**Crystals of two elements: minimum optical phonon frequency and density of states near the Fermi level**

The table below gives minimum optical phonon frequency and density of states near the Fermi level for 14 crystals of two elements, calculated with HSE06 using the unnamed plane-wave code.

| crystal | structure | min. optical phonon at Γ (cm⁻¹) | DOS within 0.2 eV of the Fermi level (states/eV per atom) |
|---|---|---|---|
| TiSi | Pnma | 177.19 | 0.18 |
| Al3Pd2 | P-3m1 | 148.40 | 0.21 |
| NiSi2 | fluorite | 313.93 | 0.24 |
| CoAg3 | Cu3Au type | 108.68 | 0.24 |
| TiNi3 | Cu3Au type | 185.65 | 0.26 |
| Cd2Pt | antifluorite | 119.43 | 0.26 |
| ZrPb2 | Cmcm | 44.38 | 0.29 |
| VMo3 | Fm-3m | 227.64 | 0.39 |
| RuSi | Pnma | 124.60 | 0.41 |
| Nb2Mo3 | I4/mmm | 107.77 | 0.44 |
| CoNi3 | Cu3Au type | 197.60 | 0.75 |
| RuMo | Pmma | -62.44 | 0.85 |
| Ru3Ge | P6_3/mmc | -125.81 | 0.96 |
| V3W | Fm-3m | 200.38 | 1.06 |

Knowing the minimum optical phonon frequency of a crystal in this table tells you little about its density of states near the Fermi level. V3W has the highest density of states near the Fermi level in the table, at 1.06 states/eV per atom. The lowest density of states near the Fermi level belongs to TiSi, at 0.18 states/eV per atom. Averaging the density of states near the Fermi level over the 3 crystals that contain ruthenium gives 0.74 states/eV per atom. The same average over the other crystals gives 0.39 states/eV per atom. In the phonon table, a negative frequency stands for an imaginary one. If you see such a value, the structure is not stable in the form given here.